### Calculated Debye temperature and elastic constant C11 of crystals that contain palladium

Listed below are the Debye temperature and elastic constant C11 of 15 crystals that contain palladium, as calculated with SevenNet-l3i5 in SevenNet 0.13.0.

```
crystal     structure  elastic Debye temperature (K)  C11 (GPa)
Pd3Rh      Cu3Au type                          308.4      220.8
Pd3Ir      Cu3Au type                          292.4      263.0
Pd3Pt      Cu3Au type                          273.4      229.7
Ni2Pd       CdI2 type                          367.3      275.7
PdRu            P-3m1                          309.0      311.3
EuAl9NiPd       P-6m2                          304.0      125.5
TiPd3      Cu3Au type                          326.6      231.7
LiPd          WC type                          276.8      136.9
ScPd3      Cu3Au type                          306.3      188.2
Fe3Pd2         P4/mmm                          325.8      265.0
Fe7Pd6Pt       P4/mmm                          303.3      218.2
Co12PdIr3       P-6m2                          364.7      326.5
Pd3Bi2Te2        R-3m                          177.0       98.1
LiPd        CsCl type                          236.5       66.6
MnFePd6         Fm-3m                          344.4      226.3
```

Crystals with a higher elastic constant C11 tend to have a higher Debye temperature as well. The tendency does not hold for Pd3Ir and Pd3Rh. With an elastic constant C11 of 263.0 GPa, Pd3Ir exceeds Pd3Rh (220.8 GPa), but its Debye temperature, 292.4 K, is lower than that of Pd3Rh, 308.4 K. A further exception is given by Pd3Pt and EuAl9NiPd: Pd3Pt has the higher elastic constant C11 (229.7 GPa against 125.5 GPa), yet its Debye temperature of 273.4 K is lower than that of EuAl9NiPd (304.0 K). The Debye temperature is highest for Ni2Pd (367.3 K) and lowest for Pd3Bi2Te2 (177.0 K).